The table below lists the Young's modulus, Debye temperature and density I have calculated so far for 16 crystals of four elements, using PBEsol in VASP. The mean atomic mass column is taken from the formulas and not from any of the runs.

| crystal | Young's modulus (GPa) | elastic Debye temperature (K) | mean atomic mass (u) | density (g/cm³) |
|---|---|---|---|---|
| ScAl2InN4 (R-3m) | 364 | 788 | 33.72 | 5.5 |
| NaLiSi4N6 (Cm) | 286 | 938 | 18.86 | 3.1 |
| ZrNb3Al2C2 (P3m1) | 282 | 575 | 55.99 | 6.2 |
| ZrHf3CN (Amm2) | 270 | 402 | 108.79 | 11.5 |
| Ba2NiMoO6 (Fm-3m) | 192 | 470 | 52.53 | 6.8 |
| LuYPt2Sb2 (P-4m2) | 140 | 261 | 149.59 | 10.9 |
| NaLi2LaSb2 (P-3m1) | 79 | 298 | 69.88 | 4.9 |
| BaScGeH (P-6m2) | 72 | 287 | 63.98 | 4.9 |
| GePbSeS (R3m) | 61 | 215 | 97.72 | 6.9 |
| Cu2HgSiTe4 (I-42m) | 60 | 205 | 108.27 | 6.6 |
| BeCd2Te2Se (I-4m2) | 53 | 207 | 94.67 | 5.6 |
| Mg2AlAgSe4 (I-42m) | 44 | 227 | 62.42 | 4.1 |
| ZnCd2HgTe4 (P-4m2) | 43 | 166 | 125.15 | 6.4 |
| InCdBiTe (R3m) | 39 | 152 | 140.95 | 6.5 |
| TlAgHg2Te4 (I-42m) | 36 | 138 | 152.98 | 7.4 |
| AlAgSeS (I2_12_12_1) | 36 | 200 | 61.47 | 4.6 |

I compared NaLiSi4N6 and ZrNb3Al2C2, whose Young's modulus is almost the same at 286 GPa and 282 GPa. Their Debye temperature, however, is clearly different, 938 K for the first and 575 K for the second. I see a general tendency for a higher Young's modulus to go with a higher Debye temperature. I note an exception in Cu2HgSiTe4 compared with Mg2AlAgSe4: its Young's modulus is higher (60 GPa versus 44 GPa), while its Debye temperature is lower (205 K versus 227 K).